### Comparing Poisson's ratio, longitudinal speed of sound and Young's modulus across crystals that contain oxygen

Below, the table shows the Poisson's ratio, longitudinal speed of sound and Young's modulus of 7 crystals that contain oxygen, as we calculate them with CHGNet 0.3.0+D3(BJ) in the chgnet package.

| crystal | Poisson's ratio | longitudinal speed of sound (km/s) | Young's modulus (GPa) |
|---|---|---|---|
| Lu2NbVO8 (C2) | 0.3738 | 5.28 | 113.8 |
| ZrHfMo2O8 (P2/m) | 0.3471 | 6.76 | 219.4 |
| Sc3In3WO12 (R3) | 0.3436 | 5.86 | 136.7 |
| LiV4BiO12 (P-1) | 0.3175 | 4.60 | 70.8 |
| Li2TaAsO6 (R3) | 0.3155 | 4.73 | 93.6 |
| ZrHfW2O10 (P1) | 0.2719 | 4.61 | 127.0 |
| HfWO5 (Cc) | 0.2673 | 4.33 | 126.8 |

The longitudinal speed of sound ranges from 4.33 km/s for HfWO5 up to 6.76 km/s for ZrHfMo2O8. The Poisson's ratio and the longitudinal speed of sound mostly rise together: a higher Poisson's ratio usually comes with a higher longitudinal speed of sound. Compared with ZrHfMo2O8, Lu2NbVO8 goes against the trend. It has a higher Poisson's ratio, 0.3738 instead of 0.3471, and still its longitudinal speed of sound of 5.28 km/s is lower than the 6.76 km/s of ZrHfMo2O8.